For 11 films with (11-20) faces, the following table gives the minimum direct gap, electron affinity and ionisation energy. These values come from calculations with PBE+D3(BJ), carried out in SIESTA 5.4.2. The structures used here were not relaxed with the same method but had been relaxed beforehand with PBE.

```
crystal           crystal structure    film  minimum direct gap (eV)  electron affinity (eV)  ionisation energy (eV)
Zn3CdS4(11-20)                 P3m1   9.8 Å                    2.430                   3.550                    5.98
Mg5Se2S3(11-20)                 R3m   6.2 Å                    2.991                   2.929                    5.90
MgAlInO4(11-20)                 R3m   8.3 Å                    1.782                   3.832                    5.60
BeCdTeSe(11-20)                P3m1  12.5 Å                    1.724                   3.777                    5.50
AlGa2B2P5(11-20)                R3m   7.2 Å                    1.129                   4.292                    5.25
AlGaCu2O4(11-20)              P-3m1   5.9 Å                    1.077                   3.924                    5.00
SiSnC2(11-20)                  P3m1   6.7 Å                    0.744                   4.202                    4.92
Al4C3(11-20)                   R-3m   8.4 Å                    1.149                   3.710                    4.65
MgZnO2(11-20)                  R-3m   7.6 Å                    0.789                   3.820                    4.54
Mg3ZnO4(11-20)                 R-3m   6.0 Å                    1.461                   3.034                    4.49
LaAgO2(11-20)              P6_3/mmc   7.7 Å                    2.540                   1.567                    4.11
```

If we order the crystals by electron affinity, we see that those with a larger electron affinity mostly have a smaller minimum direct gap, though not in every case. A counterexample is provided by MgAlInO4(11-20), whose electron affinity of 3.832 eV is larger than the 3.710 eV of Al4C3(11-20), while its minimum direct gap (1.782 eV) is nevertheless larger than the 1.149 eV of Al4C3(11-20).